## Gap between filled and empty levels and maximum atomic spin moment for a set of point defects in crystals that contain silicon

Here you will find 11 point defects in crystals that contain silicon, each with its gap between filled and empty levels and maximum atomic spin moment. None of these values are measured. They come from r2SCAN calculations run in the unnamed plane-wave code.

```
crystal    crystal structure                                                                  defect  gap between filled and empty levels (eV)  max. spin moment of an atom (μB)
Si7Ge                     Cm                              close pair of Al dopants, cell of 32 atoms                                     0.000                             0.000
Si2N2O                Cmc2_1                                              Cd-doped, cell of 40 atoms                                     0.165                             0.505
In2Si2O7                C2/m                                              Fe-doped, cell of 44 atoms                                     0.965                             3.035
SiC                 wurtzite  C vacancy, −0.75% biaxial strain in the (0001) plane, cell of 47 atoms                                     0.000                             0.108
SiS2                       –                                                         6.25% Ga, sheet                                     0.000                             0.066
RuSi                   P2_13                                                                12.5% Ir                                     0.000                             0.150
Hf2SiSnO8              I-4m2                                            Sn vacancy, cell of 47 atoms                                     0.708                             0.734
SiO2                P4_12_12                                                                12.5% Au                                     0.378                             0.251
CdSiP2                 I-42d                                              Mn-doped, cell of 40 atoms                                     1.385                             4.265
ZrHfSi2O8                 Cm                                                                 12.5% V                                     1.238                             0.706
Si5GeN8                  I-4                                                                  20% In                                     0.000                             0.118
```

The maximum atomic spin moment ranges from 0.000 μB for Si7Ge (close pair of Al dopants) to 4.265 μB for Mn-doped CdSiP2. As a rule, the gap between filled and empty levels is larger where the maximum atomic spin moment is larger. This is a tendency, not a strict law. Compare Cd-doped Si2N2O with SiO2 with 12.5% Au. Although Cd-doped Si2N2O has the larger maximum atomic spin moment (0.505 μB, against 0.251 μB), its gap between filled and empty levels of 0.165 eV is smaller than the 0.378 eV of SiO2 with 12.5% Au.